# Density and lattice parameter a for a set of crystals with the rutile structure

The table below lists the density and lattice parameter a of 14 crystals with the rutile structure, as calculated with MACE-MPA-0+D3(BJ) in MACE. Unlike the other columns, the mean atomic mass is not calculated but obtained from the formula of each crystal.

```
crystal  density (g/cm³)  mean atomic mass (u)   a (Å)
SiO2                4.16                  20.0  4.2206
MgH2                1.50                   8.8  4.4023
GeO2                6.06                  34.9  4.4478
TiO2                4.22                  26.6  4.6111
ZnF2                4.75                  34.5  4.7771
SnO2                6.77                  50.2  4.7945
HfO2                9.27                  70.2  4.8435
ZrO2                5.19                  41.1  4.8978
BaH2                3.25                  46.4  5.6872
PbBr2               5.32                 122.3  7.0751
SI2                 4.29                  95.3  7.7388
TeBr2               3.88                  95.8  7.9779
SeI2                4.53                 110.9  7.9868
TeI2                4.46                 127.1  8.4545
```

A larger lattice parameter a is generally accompanied by a higher mean atomic mass in this table. Consider, as a counterexample, ZrO2 and SnO2. The lattice parameter a is 4.8978 Å for ZrO2 and 4.7945 Å for SnO2, whereas the mean atomic mass is 41.1 u and 50.2 u, so the mean atomic mass of ZrO2 is lower despite its larger lattice parameter a. Consider, too, BaH2 and HfO2. Here BaH2 has the larger lattice parameter a, 5.6872 Å against 4.8435 Å, while its mean atomic mass of 46.4 u is lower than that of HfO2 (70.2 u). The lattice parameter a is largest for TeI2, which reaches 8.4545 Å, and smallest for SiO2, which has 4.2206 Å. The series TiO2 4.6111 Å, ZrO2 4.8978 Å, HfO2 4.8435 Å differs only in one element, taken from successive rows of the same group. Along it, the lattice parameter a does not vary monotonically.